The following table reports calculated Poisson's ratio, longitudinal speed of sound and shear modulus for 15 crystals of two elements. The calculations were made with revPBE, and SIESTA was used throughout.

| crystal | Poisson's ratio | longitudinal speed of sound (km/s) | shear modulus (GPa) |
|---|---|---|---|
| LiHg (CsCl type) | 0.2136 | 2.8 | 27 |
| HgO (wurtzite) | 0.4661 | 3.1 | 6 |
| HgS (rock salt) | 0.3677 | 3.5 | 23 |
| InAs (zinc blende) | 0.2783 | 4.0 | 25 |
| HfRu (CsCl type) | 0.2866 | 4.9 | 97 |
| NbW (Cmmm) | 0.3554 | 5.0 | 75 |
| MoSb (CsCl type) | 0.2842 | 5.2 | 77 |
| GaRu (CsCl type) | 0.2977 | 5.4 | 84 |
| SiGe3 (P-4m2) | 0.1780 | 5.5 | 51 |
| FeMo (CsCl type) | 0.3522 | 5.8 | 68 |
| HfC (rock salt) | 0.1941 | 6.2 | 183 |
| TiRu (CsCl type) | 0.2798 | 6.5 | 107 |
| ZrC (rock salt) | 0.1998 | 8.2 | 163 |
| TiC (rock salt) | 0.2056 | 9.9 | 176 |
| SiC (zinc blende) | 0.1570 | 12.2 | 188 |

- The shear modulus generally increases with the longitudinal speed of sound. Where the longitudinal speed of sound is higher, the shear modulus is for the most part higher too.
- An exception is found in SiGe3 and HfRu. The longitudinal speed of sound of SiGe3 is higher (5.5 km/s against 4.9 km/s), but its shear modulus, at 51 GPa, is lower than that of HfRu, at 97 GPa.
- The 4 crystals that contain carbon have a mean shear modulus of 178 GPa, while the remaining crystals have a mean of 58 GPa.